Each row is one of 7 point defects in crystals that contain phosphorus, with its calculated change in volume per atom and maximum gap near the Fermi level. The method was r2SCAN, and the program was the unnamed code.

| crystal | crystal structure | defect | change in volume (%) | max. gap near the Fermi level (eV) |
|---|---|---|---|---|
| GaIn2AsP2 | Cm | Hg-doped, cell of 36 atoms | −0.2 | 0.73 |
| AlP | zinc blende | Ni-doped, cell of 54 atoms | −0.5 | 0.90 |
| InP | zinc blende | Be-doped, cell of 32 atoms | −3.2 | 1.23 |
| Ga7InP8 | I-4m2 | Se-doped, cell of 32 atoms | 1.5 | 1.31 |
| Ga2AsP | Cm | Al-doped, +2% biaxial strain in the (010) plane, cell of 32 atoms | 0.0 | 1.31 |
| ZnSiP2 | I-42d | Ge-doped, cell of 32 atoms | 0.6 | 1.55 |
| KInP2S7 | C2 | Ge-doped, cell of 33 atoms | 1.0 | 2.40 |

The largest maximum gap near the Fermi level belongs to Ge-doped KInP2S7 (2.40 eV), and the smallest maximum gap near the Fermi level to Hg-doped GaIn2AsP2 (0.73 eV). Where the maximum gap near the Fermi level is larger, the change in volume per atom is mostly larger too. Be-doped InP and Hg-doped GaIn2AsP2 go against this. Be-doped InP has the larger maximum gap near the Fermi level (1.23 eV against 0.73 eV) but the smaller change in volume per atom (−3.2 % against −0.2 %).